### Crystals of space group C2/m: calculated densities

Listed below are 12 crystals of space group C2/m together with their densities, as calculated with PBE using VASP 6.6.1. Unlike the other columns, the mean atomic mass is obtained from the formula rather than from the calculations.

```
crystal	density (g/cm³)	mean atomic mass (u)
CaSb4	5.4	105.4
NiO2	4.5	30.2
MgSnO2	5.7	43.8
Y4S3N2	4.1	53.3
Li3Cl2	1.6	18.3
MgZn2O3	5.4	33.8
NbTe2	7.0	116.0
Ta2H3	13.9	73.0
NbSnSe4	5.2	87.9
MgSi2N2	2.6	21.7
Be4Ga2C	3.1	26.8
MgReP3	6.3	60.7
```

The table shows a tendency for the mean atomic mass to be higher in crystals whose density is higher. MgSnO2 and NbSnSe4 run against this tendency. MgSnO2 has the higher density of the two (5.7 g/cm³ and 5.2 g/cm³), while its mean atomic mass is lower (43.8 u and 87.9 u). The lower density of NbSnSe4 despite its heavier atoms follows from its volume per atom, 28.20 Å³ compared with 12.75 Å³ for MgSnO2. The density ranges from 1.6 g/cm³ for Li3Cl2 to 13.9 g/cm³ for Ta2H3.